**Films with (010) faces: electron affinity, ionisation energy and band gap**

Calculated values of electron affinity, ionisation energy and band gap are tabulated for 17 films with (010) faces. The method is HSE06 and the program VASP. The geometries used here come from relaxations with r2SCAN.

```
crystal             crystal structure             film  electron affinity (eV)  ionisation energy (eV)  band gap (eV)
BaNiF4(010)                    Cmc2_1           21.6 Å                     2.8                   8.158          5.390
V2CdO6(010)                      C2/m            3.6 Å                     4.2                   8.372          4.142
TiO2(010)                        Pbcn            8.4 Å                     4.0                   8.143          4.133
ScAlN2(010)                    Pna2_1            6.8 Å                     1.7                   5.287          3.541
AlBN2(010)                     Pmc2_1            5.0 Å                     3.5                   6.900          3.382
Na3In2CoO6(010)                  C2/m           14.1 Å                     2.7                   5.629          2.895
TaVO5(010)                     P2_1/m            9.3 Å                     4.8                   7.393          2.618
Ga3In2As5(010)                     Cm            4.1 Å                     3.3                   5.586          2.257
Si2GeN4(010)                   P2_1/m            4.4 Å                     4.8                   6.620          1.795
Si5Sn(010)                       Imm2  5.9 Å, H-capped                     2.9                   4.701          1.774
PbO2(010)                        Pbcn            8.9 Å                     7.1                   8.496          1.357
Al5SbAs2P2(010)                  Imm2            8.1 Å                     4.0                   5.354          1.339
ZnCd2Hg3Te3S3(010)                 Cm           13.0 Å                     4.5                   5.793          1.319
PbTe(010)                   NiAs type           11.6 Å                     4.2                   4.980          0.788
RuAs4(010)                     P2_1/c            7.6 Å                     4.6                   5.059          0.416
Ca2Ge(010)                       Pnma            7.2 Å                     3.0                   3.370          0.367
Ge2Sb2Te5(010)                     Cm            9.0 Å                     4.7                   4.835          0.174
```

Crystals with a higher ionisation energy mostly have a larger band gap as well. The tendency does not hold for PbO2(010) and ScAlN2(010). Although PbO2(010) has the higher ionisation energy of the two (8.496 eV, 5.287 eV), its band gap of 1.357 eV is smaller than the 3.541 eV of ScAlN2(010). Crystals that contain tellurium (3 of them) have an average band gap of 0.760 eV, and the others one of 2.529 eV.